## Films with (001) faces: electron affinity and band gap

What follows is a table of electron affinity and band gap for 11 films with (001) faces, computed with PBEsol in VASP.

| crystal | crystal structure | film | electron affinity (eV) | band gap (eV) |
|---|---|---|---|---|
| LiF(001) | – | 10 Å, Li at the surface | 0.723 | 7.0 |
| C(001) | Ia-3 | 4.5 Å, H-capped | 1.104 | 2.8 |
| BeO(001) | P4_2/mnm | 9.4 Å | 1.550 | 5.4 |
| NaMgSb(001) | P4/nmm | 7.6 Å | 1.900 | 1.3 |
| KHgS(001) | C2/m | 14.2 Å | 1.972 | 1.1 |
| ZnSi2SnO6(001) | C2/c | 10.2 Å | 3.376 | 2.8 |
| LiGaO2(001) | P4_12_12 | 4.8 Å | 3.535 | 2.6 |
| Ge(001) | diamond | 9.9 Å, H-capped | 3.655 | 1.0 |
| Si(001) | diamond | 20.4 Å, H-capped | 4.074 | 0.7 |
| OsSe2(001) | Pa-3 | 5.9 Å | 4.589 | 0.2 |
| Sr3Cd2S5(001) | – | 15 Å, Cd at the surface | 5.617 | 0.4 |

Of all entries, Sr3Cd2S5(001) shows the largest electron affinity, 5.617 eV, and LiF(001) the smallest, 0.723 eV. Crystals with a larger band gap mostly have a smaller electron affinity, though not in every case. ZnSi2SnO6(001) goes against this: its band gap is larger than that of NaMgSb(001) (2.8 eV against 1.3 eV), yet its electron affinity is larger, 3.376 eV against 1.900 eV.